We calculated the change in volume per atom and substitution energy of 18 point defects in crystals that contain carbon. The calculations used PET-OMat-S and were run in UPET.

```json
[
  {"crystal": "Y2C3N6", "crystal structure": "C2/m", "defect": "Se-doped, cell of 33 atoms", "change in volume (%)": 4.952, "substitution energy (eV)": 3.74},
  {"crystal": "Hf2TiCN2", "crystal structure": "P3m1", "defect": "Si-doped, cell of 24 atoms", "change in volume (%)": 4.510, "substitution energy (eV)": 3.41},
  {"crystal": "W2C", "crystal structure": "P-31m", "defect": "P-doped, cell of 27 atoms", "change in volume (%)": 3.681, "substitution energy (eV)": 2.26},
  {"crystal": "Ge3C", "crystal structure": "P-4m2", "defect": "P-doped, cell of 32 atoms", "change in volume (%)": 3.596, "substitution energy (eV)": -1.38},
  {"crystal": "Si7C", "crystal structure": "Amm2", "defect": "P-doped, cell of 32 atoms", "change in volume (%)": 3.184, "substitution energy (eV)": -1.85},
  {"crystal": "Sc2Nb2BC", "crystal structure": "Cm", "defect": "S-doped, cell of 24 atoms", "change in volume (%)": 2.280, "substitution energy (eV)": -1.14},
  {"crystal": "TiSiC2", "crystal structure": "R3m", "defect": "B-doped, cell of 28 atoms", "change in volume (%)": 1.013, "substitution energy (eV)": 2.16},
  {"crystal": "Y3Ti3Al2C2", "crystal structure": "P4mm", "defect": "In-doped, cell of 30 atoms", "change in volume (%)": 0.552, "substitution energy (eV)": -0.19},
  {"crystal": "TiWC", "crystal structure": "P3m1", "defect": "Mg-doped, cell of 27 atoms", "change in volume (%)": 0.368, "substitution energy (eV)": 2.41},
  {"crystal": "SiC", "crystal structure": "rock salt", "defect": "N-doped, cell of 54 atoms", "change in volume (%)": -0.178, "substitution energy (eV)": -1.99},
  {"crystal": "Nb2AlC", "crystal structure": "R-3m", "defect": "N-doped, cell of 28 atoms", "change in volume (%)": -0.243, "substitution energy (eV)": -0.73},
  {"crystal": "Si5PbC6", "crystal structure": "Cm", "defect": "P-doped, cell of 24 atoms", "change in volume (%)": -0.676, "substitution energy (eV)": 1.44},
  {"crystal": "VSiC2", "crystal structure": "R3m", "defect": "Fe-doped, cell of 28 atoms", "change in volume (%)": -0.832, "substitution energy (eV)": 0.98},
  {"crystal": "Zr2Ta5C7", "crystal structure": "C2/m", "defect": "V-doped, cell of 28 atoms", "change in volume (%)": -0.946, "substitution energy (eV)": 0.84},
  {"crystal": "Si5SnC6", "crystal structure": "Pm", "defect": "P-doped, cell of 24 atoms", "change in volume (%)": -1.073, "substitution energy (eV)": 1.16},
  {"crystal": "SiC7", "crystal structure": "P-42m", "defect": "H-doped, +0.8% biaxial strain in the (001) plane, cell of 32 atoms", "change in volume (%)": -1.114, "substitution energy (eV)": 0.31},
  {"crystal": "HfNb3C4", "crystal structure": "R-3m", "defect": "Cr-doped, cell of 32 atoms", "change in volume (%)": -1.142, "substitution energy (eV)": 1.86},
  {"crystal": "Si2Ge2SnC", "crystal structure": "P3m1", "defect": "Ga-doped, cell of 24 atoms", "change in volume (%)": -1.933, "substitution energy (eV)": -0.11}
]
```

The change in volume per atom is largest for Se-doped Y2C3N6 (4.952 %) and smallest for Ga-doped Si2Ge2SnC (-1.933 %). The data give no clear trend between the change in volume per atom and the substitution energy. Of the crystals in the table, 8 contain silicon. They average -0.201 % in change in volume per atom. The remaining crystals average 1.761 %.